## Films that contain gallium and their calculated ionisation energy, electron affinity and minimum direct gap

For 12 films that contain gallium, the ionisation energy, electron affinity and minimum direct gap were computed at the LAK level with VASP 6.6.1. The results are collected in the table. Structural relaxation was carried out in advance with PBEsol.

```json
[
  {"crystal": "SrLaGaO4(100)", "crystal structure": "I4mm", "film": "3.8 Å", "ionisation energy (eV)": 4.8, "electron affinity (eV)": 1.551, "minimum direct gap (eV)": 3.434},
  {"crystal": "GaIn4As2P3(11-20)", "crystal structure": "R3m", "film": "4.2 Å", "ionisation energy (eV)": 5.6, "electron affinity (eV)": 3.532, "minimum direct gap (eV)": 2.246},
  {"crystal": "Ga3In2As3P2(010)", "crystal structure": "Imm2", "film": "4.1 Å", "ionisation energy (eV)": 5.1, "electron affinity (eV)": 3.580, "minimum direct gap (eV)": 1.565},
  {"crystal": "AlGa2SbAs2(010)", "crystal structure": "Imm2", "film": "8.3 Å", "ionisation energy (eV)": 5.0, "electron affinity (eV)": 3.867, "minimum direct gap (eV)": 1.429},
  {"crystal": "GaSb(110)", "crystal structure": "zinc blende", "film": "8.6 Å", "ionisation energy (eV)": 4.7, "electron affinity (eV)": 3.863, "minimum direct gap (eV)": 1.348},
  {"crystal": "GaTlTe2(101)", "crystal structure": "I4/mcm", "film": "10.5 Å", "ionisation energy (eV)": 4.8, "electron affinity (eV)": 3.949, "minimum direct gap (eV)": 1.271},
  {"crystal": "AlGaSbAs(11-20)", "crystal structure": "P3m1", "film": "6.2 Å", "ionisation energy (eV)": 5.2, "electron affinity (eV)": 4.544, "minimum direct gap (eV)": 1.084},
  {"crystal": "Ga4InP5(11-20)", "crystal structure": "R3m", "film": "5.9 Å", "ionisation energy (eV)": 5.7, "electron affinity (eV)": 4.796, "minimum direct gap (eV)": 1.077},
  {"crystal": "GaInAs2(100)", "crystal structure": "Pmn2_1", "film": "6.2 Å", "ionisation energy (eV)": 5.2, "electron affinity (eV)": 4.470, "minimum direct gap (eV)": 0.755},
  {"crystal": "GaIn2N3(110)", "crystal structure": "–", "film": "11 Å, Ga at the surface", "ionisation energy (eV)": 5.8, "electron affinity (eV)": 5.093, "minimum direct gap (eV)": 0.691},
  {"crystal": "Ga5Sb2As2P(11-20)", "crystal structure": "R3m", "film": "6.2 Å", "ionisation energy (eV)": 5.1, "electron affinity (eV)": 4.612, "minimum direct gap (eV)": 0.623},
  {"crystal": "Ga2InSb2P(100)", "crystal structure": "I-4m2", "film": "8.5 Å", "ionisation energy (eV)": 4.6, "electron affinity (eV)": 4.055, "minimum direct gap (eV)": 0.536}
]
```

The minimum direct gap is mostly smaller where the electron affinity is larger. An exception is formed by Ga4InP5(11-20) and Ga2InSb2P(100): the electron affinity of Ga4InP5(11-20) (4.796 eV) is larger than that of Ga2InSb2P(100) (4.055 eV), yet its minimum direct gap (1.077 eV) is larger than that of Ga2InSb2P(100) (0.536 eV). The largest minimum direct gap in the table is found for SrLaGaO4(100) (3.434 eV), the smallest for Ga2InSb2P(100) (0.536 eV).